## Defect formation energy and maximum shift of a host atom of scandium interstitials

For 9 scandium interstitials, the defect formation energy and maximum shift of a host atom were obtained from PBE calculations carried out with VASP, and the results are collected in the following table.

```
crystal	crystal structure	defect	defect formation energy (eV)	max. shift of a host atom (Å)
ScAlN2	P3m1	Sc interstitial, cell of 37 atoms	4.20	1.42
Sc3In	P6_3/mmc	Sc interstitial, cell of 25 atoms	3.23	0.66
ScAl2InN4	Pm	Sc interstitial, cell of 33 atoms	3.06	0.87
KScTeS	R3m	Sc interstitial, cell of 29 atoms	2.00	0.34
Ba6NaSc	P-6m2	Sc interstitial, cell of 25 atoms	1.31	0.96
ScAu3	P6_3/mmc	Sc interstitial, cell of 25 atoms	1.04	3.81
ScIn3O6	R3	Sc interstitial, cell of 31 atoms	0.05	0.75
Sc2Te2Se	P-6m2	Sc interstitial, cell of 36 atoms	-0.82	2.66
Sc2ZnS4	spinel	Sc interstitial, cell of 29 atoms	-1.02	0.37
```

Of all the entries, the Sc interstitial in ScAu3 shows the largest maximum shift of a host atom (3.81 Å) and the Sc interstitial in KScTeS the smallest (0.34 Å). The defect formation energy and the maximum shift of a host atom show no evident connection across these crystals. Only neutral defects are treated, and the energies assume that atoms are exchanged with the pure elements.